# Films with (11-20) faces, calculated ionisation energy, electron affinity and band gap

The following table contains calculated values of the ionisation energy, electron affinity and band gap for 13 films with (11-20) faces. The calculations were carried out in SIESTA with PBE. Relaxation of the crystal structures had been carried out with PBEsol in advance.

| crystal | crystal structure | film | ionisation energy (eV) | electron affinity (eV) | band gap (eV) |
|---|---|---|---|---|---|
| La2ScAlO6(11-20) | R-3 | 5.6 Å | 5.68 | 1.72 | 4.0 |
| ZnS(11-20) | P6_3mc | 5.7 Å | 6.20 | 3.13 | 3.1 |
| MgZn2CdS4(11-20) | P3m1 | 5.9 Å | 6.21 | 3.26 | 2.9 |
| Ge(11-20) | P6_3/mmc | 4.0 Å, H-capped | 5.34 | 2.40 | 2.9 |
| Na2Li2TeSe(11-20) | R3m | 4.7 Å | 4.16 | 1.50 | 2.7 |
| Zn2TeS(11-20) | R3m | 8.1 Å | 5.47 | 3.26 | 2.2 |
| AlGaO3(11-20) | R-3 | 4.9 Å | 6.73 | 4.62 | 2.1 |
| Cd3HgTe3Se(11-20) | R3m | 4.5 Å | 5.26 | 3.18 | 2.1 |
| Si2GeSn(11-20) | R3m | 6.1 Å, H-capped | 4.68 | 3.20 | 1.5 |
| In3As2P(11-20) | P3m1 | 8.5 Å | 4.95 | 3.79 | 1.2 |
| K4ZnP2(11-20) | R-3m | 5.6 Å | 1.44 | 0.42 | 1.0 |
| Pb5Te4Se(11-20) | R-3m | 9.0 Å | 4.62 | 3.69 | 0.9 |
| GeSn2C(11-20) | R3m | 3.9 Å | 4.44 | 3.91 | 0.5 |

Crystals with a larger band gap mostly have a higher ionisation energy as well. Ge(11-20) and AlGaO3(11-20) run against this tendency. Although Ge(11-20) has the larger band gap (2.9 eV, compared with 2.1 eV for AlGaO3(11-20)), its ionisation energy of 5.34 eV is lower than the 6.73 eV of AlGaO3(11-20). La2ScAlO6(11-20) is found to have the largest band gap in the table (4.0 eV), while GeSn2C(11-20) has the smallest (0.5 eV).